We compute the mean nearest-neighbour distance and density of 13 crystals that contain selenium with PET-MAD-S 1.6, using UPET, and collect the results in the table below. We obtain the mean atomic mass from the chemical formula, not from the calculations.

| crystal | structure | mean nearest-neighbour distance (Å) | mean atomic mass (u) | density (g/cm³) |
|---|---|---|---|---|
| MgCu7Se2S6 | P3m1 | 2.2655 | 51.21 | 4.591 |
| Al4GeSb2Se | I-42m | 2.5230 | 62.88 | 3.943 |
| Ge7Se5S2 | Immm | 2.7601 | 69.10 | 5.284 |
| ZnBeTeSe | R3m | 2.3424 | 70.24 | 5.152 |
| Ca2InAgSe4 | I-42m | 2.6759 | 77.34 | 4.062 |
| BaNa3LuSe4 | P-43m | 2.8289 | 77.46 | 3.901 |
| HfTiZn2Cu4Se8 | C2 | 2.4264 | 77.69 | 5.753 |
| Ba2ZrTiSe6 | Pmm2 | 2.7280 | 88.76 | 5.321 |
| In2CdSe4 | Aem2 | 2.5921 | 93.99 | 5.323 |
| TaNbSe3 | P2_1/m | 2.5776 | 102.15 | 8.198 |
| Sn3TeSe2 | I4/mmm | 3.0176 | 106.95 | 6.084 |
| BaSe | rock salt | 3.3182 | 108.15 | 4.916 |
| ZnPb2Se3 | P-3m1 | 2.8958 | 119.45 | 7.762 |

The mean nearest-neighbour distance and the mean atomic mass follow a common trend: where the mean nearest-neighbour distance is larger, the mean atomic mass is usually higher too. Compared with HfTiZn2Cu4Se8, Ge7Se5S2 has a larger mean nearest-neighbour distance (2.7601 Å against 2.4264 Å), yet a lower mean atomic mass (69.10 u against 77.69 u), contrary to the trend. The mean nearest-neighbour distance ranges from 2.2655 Å for MgCu7Se2S6 to 3.3182 Å for BaSe.

Calculations of this kind leave open whether each of these crystals can be synthesised. Some of them exist only as computed structures.